# Computed density and maximum atomic spin moment for crystals that contain bismuth

For 6 crystals that contain bismuth I calculated density and maximum atomic spin moment with PBE+D3(BJ). The runs were done in the unnamed code, and the results are in the table. Unlike the other columns, mean atomic mass follows from the formula and was not calculated.

| crystal | mean atomic mass (u) | density (g/cm³) | max. spin moment of an atom (μB) |
|---|---|---|---|
| RuBiO3 (R-3) | 71.6 | 8.1 | 0.647 |
| MnBi2Te4 (R-3m) | 140.5 | 7.6 | 4.250 |
| VBiSe4 (P-6m2) | 96.0 | 6.9 | 0.965 |
| VBiSe2S2 (P3m1) | 80.3 | 6.2 | 0.782 |
| Co5BiO12 (C2/m) | 38.6 | 6.0 | 0.643 |
| VBiP2Br2 (Pm) | 80.3 | 5.6 | 0.269 |

- Of all entries, MnBi2Te4 has the largest maximum atomic spin moment, at 4.250 μB. VBiP2Br2 has the smallest, at 0.269 μB.
- There is a positive tendency between maximum atomic spin moment and mean atomic mass. Where the maximum atomic spin moment is larger, the mean atomic mass is mostly higher too.
- RuBiO3 goes against this: its maximum atomic spin moment is larger than that of VBiP2Br2 (0.647 μB against 0.269 μB), yet its mean atomic mass is lower (71.6 u against 80.3 u).